For 12 sheets that contain selenium, the following table gives the ionisation energy, effective hole mass and effective electron mass as calculated with LDA in GPAW.

\begin{tabular}{lrrrr}
\hline
crystal & form & ionisation energy (eV) & hole mass (mₑ) & electron mass (mₑ) \\
\hline
MnSnP2Se4S2 & single layer & 5.012 & 0.7 & 1.215 \\
MnSnP2Se6 & single layer & 4.936 & 0.7 & 1.057 \\
MoSe2 & 3 layers & 5.220 & 1.0 & 0.558 \\
PtSnSeS3 & single layer & 5.899 & 0.4 & 0.547 \\
Cd2SeS & single layer & 5.223 & 0.2 & 0.509 \\
PtSnSe4 & single layer & 5.599 & 0.4 & 0.443 \\
Ga2SeS & 4 layers & 5.777 & 3.8 & 0.394 \\
Zr2Se3S & single layer & 5.786 & 0.2 & 0.311 \\
Sn2Se3S & single layer & 6.221 & 0.4 & 0.308 \\
GaSe & single layer & 6.060 & 3.0 & 0.145 \\
InSe & 2 layers & 5.806 & 2.0 & 0.141 \\
Bi2TeSe2 & single layer & 6.062 & 0.7 & 0.089 \\
\hline
\end{tabular}

- The effective electron mass and the ionisation energy largely run against each other: a larger effective electron mass usually comes with a lower ionisation energy.
- An exception is PtSnSeS3: its effective electron mass of 0.547 mₑ is larger than that of Ga2SeS (0.394 mₑ), while its ionisation energy of 5.899 eV is higher than that of Ga2SeS (5.777 eV).
- Sn2Se3S has the highest ionisation energy in the table, 6.221 eV, and MnSnP2Se6 has the lowest, 4.936 eV.